Below are density of states near the Fermi level and distance to the site's neighbours of 11 point defects in crystals that contain titanium, calculated with PBEsol using Quantum ESPRESSO 7.5.

```
crystal     crystal structure                      defect  DOS within 0.4 eV of the Fermi level (states/eV per atom)  mean distance to neighbours (Å)
TiTa2AlC2                P3m1                      25% Nb                                                      0.335                             2.14
Ti4CN3                  Pm-3m   F-doped, cell of 32 atoms                                                      0.404                             2.27
HfTiCN                     Pm                      25% Cl                                                      0.374                             2.39
ZrHfTi2Si8                 Pm   W-doped, cell of 24 atoms                                                      0.367                             2.70
TiMoC2                   R-3m   B-doped, cell of 28 atoms                                                      0.349                             2.19
HfTi3N4                  R-3m   W-doped, cell of 32 atoms                                                      0.383                             2.20
Ti4WC5                   R-3m                       20% S                                                      0.459                             2.50
HfTiNbC3                 P3m1                     16.7% N                                                      0.272                             2.26
TiNbAl6                  Cmmm  Mo-doped, cell of 32 atoms                                                      0.313                             2.79
TiN                 rock salt   O-doped, cell of 32 atoms                                                      0.398                             2.20
Ti3SiB2              P6_3/mmc                       25% N                                                      0.471                             2.12
```

The density of states near the Fermi level and the distance to the site's neighbours of these crystals vary independently, as far as the table shows.